The table below lists the volume per atom and formation energy of 10 crystals that contain aluminium, which we calculate with PET-MAD-S 1.6+D3(BJ) in UPET. We take the mean atomic mass directly from the formula rather than from the calculations.

```json
[
  {"crystal": "CaLiAlF6 (P-31m)", "volume per atom (Å³)": 11.66, "formation energy (eV/atom)": -3.571, "mean atomic mass (u)": 20.89},
  {"crystal": "AlGa2BN4 (Amm2)", "volume per atom (Å³)": 9.58, "formation energy (eV/atom)": -0.886, "mean atomic mass (u)": 29.16},
  {"crystal": "Y2Sc3Al2N7 (Imm2)", "volume per atom (Å³)": 11.39, "formation energy (eV/atom)": -1.859, "mean atomic mass (u)": 33.19},
  {"crystal": "Al2GaAsP2 (P3m1)", "volume per atom (Å³)": 20.92, "formation energy (eV/atom)": -0.605, "mean atomic mass (u)": 43.43},
  {"crystal": "Al2GaAs2P (Imm2)", "volume per atom (Å³)": 21.70, "formation energy (eV/atom)": -0.573, "mean atomic mass (u)": 50.75},
  {"crystal": "AlAsSe2S2 (P-4)", "volume per atom (Å³)": 26.80, "formation energy (eV/atom)": -0.490, "mean atomic mass (u)": 53.99},
  {"crystal": "Al2Ga3SbAs3N3 (P31m)", "volume per atom (Å³)": 16.93, "formation energy (eV/atom)": -0.080, "mean atomic mass (u)": 54.31},
  {"crystal": "Al5InAs6 (P3m1)", "volume per atom (Å³)": 23.46, "formation energy (eV/atom)": -0.537, "mean atomic mass (u)": 58.27},
  {"crystal": "AlInAsP (Pmn2_1)", "volume per atom (Å³)": 23.77, "formation energy (eV/atom)": -0.500, "mean atomic mass (u)": 61.92},
  {"crystal": "AlGaSe3 (R3c)", "volume per atom (Å³)": 20.68, "formation energy (eV/atom)": -0.714, "mean atomic mass (u)": 66.72}
]
```

- The formation energy ranges from -3.571 eV/atom for CaLiAlF6 to -0.080 eV/atom for Al2Ga3SbAs3N3.
- Where the formation energy is higher, the volume per atom is mostly larger too.
- The tendency does not hold for Al2Ga3SbAs3N3 and Al2GaAs2P. With -0.080 eV/atom against -0.573 eV/atom, Al2Ga3SbAs3N3 has the higher formation energy, yet its volume per atom is smaller: 16.93 Å³ against 21.70 Å³.
- The 6 crystals that contain arsenic have a mean formation energy of -0.464 eV/atom, the others a mean of -1.758 eV/atom.